**Data set: electron affinity, ionisation energy and minimum direct gap of films that contain zinc**

Included here are 6 films that contain zinc, each with its electron affinity, ionisation energy and minimum direct gap. The calculations were carried out in the unnamed plane-wave code at the HSEsol level. Geometry relaxation was done separately with HSE06, and the resulting structures were used as they stood.

| crystal | crystal structure | film | electron affinity (eV) | ionisation energy (eV) | minimum direct gap (eV) |
|---|---|---|---|---|---|
| Zn2GeSnAs4(100) | I-4 | 8.6 Å | 4.71 | 5.31 | 0.9 |
| MgZn2Hg2Te5(100) | I-4m2 | 8.9 Å | 3.85 | 5.56 | 1.7 |
| ZnGeO3(10-11) | R-3 | 8.2 Å | 4.79 | 8.31 | 3.5 |
| Zn4CdTe4Se(100) | Imm2 | 4.3 Å | 2.97 | 6.06 | 3.1 |
| MgZn2N2(10-11) | P-3m1 | 5.1 Å | 3.10 | 4.27 | 1.2 |
| Zn4CdTeSe4(100) | Imm2 | 8.2 Å | 3.65 | 6.02 | 2.4 |

ZnGeO3(10-11) has the highest ionisation energy of all entries, at 8.31 eV. At the other end is MgZn2N2(10-11), with 4.27 eV. In most cases, the entries with a larger minimum direct gap are also those with a higher ionisation energy. One counter-example is MgZn2N2(10-11), whose minimum direct gap of 1.2 eV is larger than the 0.9 eV of Zn2GeSnAs4(100). Even so, its ionisation energy is lower, at 4.27 eV compared with 5.31 eV.